### Calculated band gaps of crystals of four elements

Listed below are 13 crystals of four elements together with their band gaps, as calculated in GPAW at the LDA level. Structural relaxation was carried out earlier with PBE and not repeated for these calculations. Bear in mind that the mean atomic mass is a property of the formula alone and not an output of the calculations.

```
crystal,structure,mean atomic mass (u),band gap (eV)
Cs2HgPdI6,I4/mmm,133,0.8
InAuSeS,R3m,106,0.0
TaW2CN2,Amm2,98,0.0
MgCd4Se2S3,Cm,73,0.0
GaCuAsBr,I2_12_12_1,72,0.0
Ba3Hf2SnO9,P4/mmm,69,2.2
Ba2ZrNbO6,P4/mmm,55,0.0
YScInN3,P3m1,48,1.1
ScGa3In2N6,Pm,47,0.7
Sc2AlBiO6,R3,42,2.5
HfSi2GeO8,Cm,36,3.0
Al12SbAsP10,Amm2,35,0.8
Ca2SiCO6,R32,22,3.6
```

The band gap and the mean atomic mass tend to move in opposite directions: a larger band gap mostly goes with a lower mean atomic mass. The trend does not hold for Cs2HgPdI6 and Ba2ZrNbO6. Although the band gap of Cs2HgPdI6 is larger (0.8 eV against 0.0 eV), its mean atomic mass of 133 u is higher than the 55 u of Ba2ZrNbO6. Of the crystals in the table, 5 contain oxygen. Their band gap averages 2.3 eV, against 0.4 eV for the others.

Some of these crystals exist only on paper, and calculations of this kind do not show whether all of them can be made.